This table holds calculated defect formation energy and maximum shift of a host atom for 20 point defects in crystals that contain ruthenium. The method was PET-OMAD-S, run in UPET.

| crystal | crystal structure | defect | defect formation energy (eV) | max. shift of a host atom (Å) |
|---|---|---|---|---|
| AlGa5Ru6 | Pmmm | Ga vacancy (site 2 of 3), cell of 23 atoms | 3.431 | 0.052 |
| TiRu | CsCl type | Ti-on-Ru antisite, cell of 32 atoms | 0.431 | 0.029 |
| LaRu4P12 | Im-3 | Ru interstitial, cell of 35 atoms | 1.299 | 0.436 |
| RuWN2 | P3m1 | N interstitial, cell of 33 atoms | 5.058 | 0.587 |
| PdRuSi4 | R-3m | Pd-on-Ru antisite, cell of 24 atoms | 0.097 | 0.049 |
| Al4CuRu | R-3m | Ru vacancy, cell of 23 atoms | 1.304 | 0.016 |
| RuSb2 | Pnnm | Ru interstitial, cell of 25 atoms | 2.666 | 0.416 |
| Al3Rh2Ru | P4/mmm | H interstitial, cell of 25 atoms | 0.397 | 0.121 |
| NiRuSiGe | P2_1 | Si-on-Ge antisite, cell of 32 atoms | -0.655 | 0.064 |
| Ru4SiGe3 | R3 | Ru vacancy (next to 6 Ge, 6 Ru and 1 Si), cell of 31 atoms | 0.703 | 0.206 |
| TiIr2RuO8 | Cmm2 | Ti-on-Ir antisite (site 2 of 2), cell of 24 atoms | -6.313 | 0.057 |
| Ti5Ru4W | P4/mmm | W vacancy, cell of 39 atoms | 1.756 | 0.046 |
| LuRu3C | Cmmm | C interstitial, +2.4% biaxial strain in the (110) plane, cell of 31 atoms | 0.524 | 0.242 |
| ZrRuAs | P-62m | Ru-on-Zr antisite, cell of 27 atoms | 2.864 | 0.230 |
| NbAl2Ru3 | Cmmm | Ru-on-Nb antisite, cell of 24 atoms | 2.301 | 0.048 |
| TaRu3 | Cu3Au type | Ta-on-Ru antisite, cell of 32 atoms | 0.962 | 0.146 |
| Al4Co2CuRu | I4/mmm | Cu-on-Ru antisite, cell of 32 atoms | 0.923 | 0.019 |
| Al2CuRu | Cmmm | Al-on-Ru antisite (next to 8 Al, 3 Cu and 3 Ru), cell of 32 atoms | 2.005 | 0.189 |
| AlGaRu2 | P4/mmm | Ru-on-Al antisite, cell of 32 atoms | 1.768 | 0.022 |
| RuW | WC type | Ru vacancy, cell of 35 atoms | 3.341 | 0.052 |

These crystals show no clear relation between defect formation energy and maximum shift of a host atom. The largest maximum shift of a host atom belongs to the N interstitial in RuWN2, with 0.587 Å. The smallest maximum shift of a host atom belongs to the Ru vacancy in Al4CuRu, with 0.016 Å. These are neutral defects. The pure elements serve as the source and sink of atoms for their energies.